Here are calculated values for 11 crystals that contain iron, covering formation energy, band gap and effective electron mass, obtained with PBE using GPAW 26.7.0. Unlike the other columns, the mean atomic mass is simply worked out from the formula.

\begin{tabular}{lrrrrr}
\hline
crystal & structure & formation energy (eV/atom) & mean atomic mass (u) & band gap (eV) & electron mass (mₑ) \\
\hline
SrMgFeH6 & F-43m & -0.333 & 19 & 1.526 & 0.935 \\
InFeO3 & R32 & -1.317 & 44 & 0.893 & 1.607 \\
TaFeSb & half-Heusler & -0.297 & 120 & 0.857 & 0.353 \\
FeS2 & Pnnm & -0.527 & 40 & 0.855 & 1.520 \\
FePb2H6 & Fm-3m & 0.196 & 53 & 0.845 & 0.678 \\
BiFeO3 & R3m & -1.176 & 63 & 0.777 & 1.969 \\
MgFePbH6 & F-43m & 0.038 & 33 & 0.771 & 0.835 \\
Fe2SbAsS2 & Pc & -0.386 & 62 & 0.633 & 0.984 \\
FeSeS & P2/m & -0.400 & 56 & 0.422 & 1.962 \\
FeS2 & Pa-3 & -0.519 & 40 & 0.410 & 0.374 \\
AlFeO3 & R3c & -1.987 & 26 & 0.374 & 3.905 \\
\hline
\end{tabular}

As a rough rule in this table, the formation energy is lower for crystals whose effective electron mass is larger, although not every pair follows it. This does not hold for SrMgFeH6 and FeS2 (Pa-3): the effective electron mass of SrMgFeH6 is larger (0.935 mₑ compared with 0.374 mₑ), but its formation energy is higher, -0.333 eV/atom against -0.519 eV/atom. Likewise, the effective electron mass of FePb2H6 is larger than that of TaFeSb (0.678 mₑ compared with 0.353 mₑ), although its formation energy (0.196 eV/atom) is higher than the -0.297 eV/atom found for TaFeSb. The effective electron mass spans from 0.353 mₑ for TaFeSb up to 3.905 mₑ for AlFeO3. For the 3 crystals that contain oxygen, the mean effective electron mass is 2.494 mₑ. The rest of the table averages 0.955 mₑ.